## Calculated Debye temperature and shear modulus for crystals that contain tellurium

For 20 crystals that contain tellurium, the table gives the Debye temperature and shear modulus as calculated with PET-MAD-S 1.6 using UPET 0.3.1.

```
crystal      structure  elastic Debye temperature (K)  shear modulus (GPa)
Sc6VTe2          P-62m                            312                   33
ZnGeTe2           R-3m                            247                   31
Zn5Te4S            R3m                            242                   26
MgZn5Te5S         P3m1                            228                   22
Mg5HgTe3S3        P3m1                            223                   16
CdSnTeSe        P4/mmm                            217                   26
Zn3HgTe2Se2       P3m1                            206                   21
YAg2Te2F          Cmmm                            206                   21
Zn2Ga3InTe8         C2                            202                   21
ZnCd3Te2S2        Cmm2                            200                   18
MgZn3HgTe5         R3m                            193                   19
In2TeSe           R-3m                            184                   18
MgBeCd2Te4        P3m1                            181                   15
Sn2Sb2Te5          P-1                            177                   18
Cu2HgGeTe4        Aem2                            174                   17
La2BiTe       I4_1/amd                            174                   21
MgTiCu2Te4         I-4                            161                   11
Cd4HgTe4Se          P1                            151                   13
AgInTe2          I-42d                            141                   11
Hg4Te3Se         P-4m2                            123                   11
```

Where the Debye temperature is higher, the shear modulus is usually higher as well. Compared with La2BiTe, Mg5HgTe3S3 has the higher Debye temperature (223 K against 174 K) and still the lower shear modulus (16 GPa against 21 GPa).